# Computed band gaps, crystals that contain aluminium

For 11 crystals that contain aluminium, the table gives the band gaps as calculated with G0W0@PBE in VASP. We relax the crystal structures with r2SCAN+D3(BJ) before these calculations. The column for mean atomic mass comes from the formula alone.

| crystal | structure | mean atomic mass (u) | band gap (eV) |
|---|---|---|---|
| AlCl3 | R-3 | 33 | 8.2 |
| ScAlCl6 | R3 | 36 | 6.7 |
| Al4PN3 | P-6m2 | 23 | 2.1 |
| Al4TeSeS2 | P3m1 | 47 | 1.4 |
| AlSe | C2/m | 53 | 2.3 |
| Al2TeSe | P3m1 | 65 | 1.8 |
| Al2TeSe | P6_3mc | 65 | 1.7 |
| AlB5N6 | P-62m | 14 | 5.4 |
| Al2SeS | P-3m1 | 41 | 2.2 |
| Al4Se3S | P3m1 | 47 | 2.2 |
| AlGaIn2Te4 | P3m1 | 105 | 1.1 |

The band gap ranges from 1.1 eV for AlGaIn2Te4 to 8.2 eV for AlCl3. Crystals with a higher mean atomic mass mostly have a smaller band gap. One departure is seen for AlSe, whose mean atomic mass of 53 u is higher than the 23 u of Al4PN3, while its band gap of 2.3 eV is larger than the 2.1 eV of Al4PN3. A mean band gap of 1.9 eV holds for the 6 crystals that contain selenium, against 4.7 eV for the remaining ones.